# Calculated values: band gap and effective electron mass of crystals that contain nitrogen

This table covers 14 crystals that contain nitrogen. Their band gap and effective electron mass were obtained from calculations with GLLB-SC in GPAW. The calculations start from structures that had already been relaxed with PBEsol.

```
crystal            band gap (eV)  electron mass (mₑ)
KCNO (R3m)                   8.8                 0.7
B3PN2 (I-4m2)                1.9                 0.5
SrSiN2 (Cmce)                5.2                 0.4
Si3N4 (P6_3/m)               7.2                 0.4
Hf2Si2GeSnN8 (Pm)            3.2                 0.4
Si3Ge3N8 (Cc)                5.2                 0.4
Al3InN4 (P3m1)               2.7                 0.3
GaAl3N4 (C2/m)               4.4                 0.3
HfGe5N8 (I-4)                2.7                 0.2
Ga3AlN4 (Pm)                 3.9                 0.2
SiGe3Sn2N8 (Cm)              2.2                 0.2
MgGeN2 (P3m1)                1.3                 0.2
GeSn5N8 (Pm)                 1.4                 0.2
Sn3N4 (I-43d)                1.3                 0.1
```

A mean band gap of 2.0 eV applies to the 4 crystals that contain tin, while the rest average 4.3 eV. Crystals with a larger effective electron mass generally have a larger band gap as well. B3PN2 has a larger effective electron mass than GaAl3N4 (0.5 mₑ against 0.3 mₑ), yet its band gap is smaller, at 1.9 eV against 4.4 eV.